Please find below the mean nearest-neighbour distance and lattice parameter c of 6 crystals of space group R3m that contain molybdenum, which I calculated with LDA in the unnamed plane-wave code. The column for mean atomic mass requires no calculation, since it follows from the formula.

```
crystal     mean atomic mass (u)  mean nearest-neighbour distance (Å)  c (Å)
Re3MoTe4S4                107.77                                2.470  17.47
Co7W3Mo3                   96.30                                2.428  25.00
Ta3Co7Mo3                  95.63                                2.438  25.21
Nb3Co7Mo3                  75.32                                2.443  25.20
Ti3Co7Mo3                  64.92                                2.414  24.77
ZrMoSiN                    57.32                                2.256  18.92
```

There is a general tendency for the mean atomic mass to be higher where the mean nearest-neighbour distance is larger. An exception can be seen in Nb3Co7Mo3, whose mean nearest-neighbour distance (2.443 Å) is larger than that of Co7W3Mo3 (2.428 Å), while its mean atomic mass (75.32 u) is lower than that of Co7W3Mo3 (96.30 u). Ta3Co7Mo3 and Nb3Co7Mo3 have nearly the same mean nearest-neighbour distance (2.438 Å and 2.443 Å) but clearly different values of mean atomic mass (95.63 u and 75.32 u).